### Results for point defects in crystals that contain germanium: gap between filled and empty levels and maximum atomic spin moment

The gap between filled and empty levels and maximum atomic spin moment of 8 point defects in crystals that contain germanium were computed at the TPSS level with VASP 6.6.1. The table below collects the results. These calculations started from structures that had already been relaxed with PBEsol.

```
crystal    crystal structure                                      defect  gap between filled and empty levels (eV)  max. spin moment of an atom (μB)
Si2GeN4               P2_1/m                   S-doped, cell of 28 atoms                                       0.1                             0.088
SiGeSnN4                  Cc                  Ga-doped, cell of 28 atoms                                       0.0                             0.127
GeC3O8                    C2                  Ga-doped, cell of 24 atoms                                       0.0                             0.157
Si3Ge3N8                  C2   N vacancy (site 3 of 4), cell of 27 atoms                                       0.5                             0.212
Ge3N4                 P6_3/m            N interstitial, cell of 29 atoms                                       0.6                             0.323
Si3GeO8                  P-4                  Ga-doped, cell of 24 atoms                                       0.5                             0.376
SiGeSn2O8               Cmm2  Sn vacancy (site 1 of 2), cell of 23 atoms                                       0.0                             0.478
Co4Si3Ge                  R3                Ge vacancy, cell of 31 atoms                                       0.0                             0.495
```

- At 0.495 μB, the Ge vacancy in Co4Si3Ge showed the largest maximum atomic spin moment of the table. S-doped Si2GeN4 showed the smallest maximum atomic spin moment, at 0.088 μB.
- In these results, gap between filled and empty levels and maximum atomic spin moment did not appear to be related in any clear way.
- Averaged over the 4 crystals that contain nitrogen, the maximum atomic spin moment was 0.188 μB. For the remaining crystals the mean was 0.377 μB.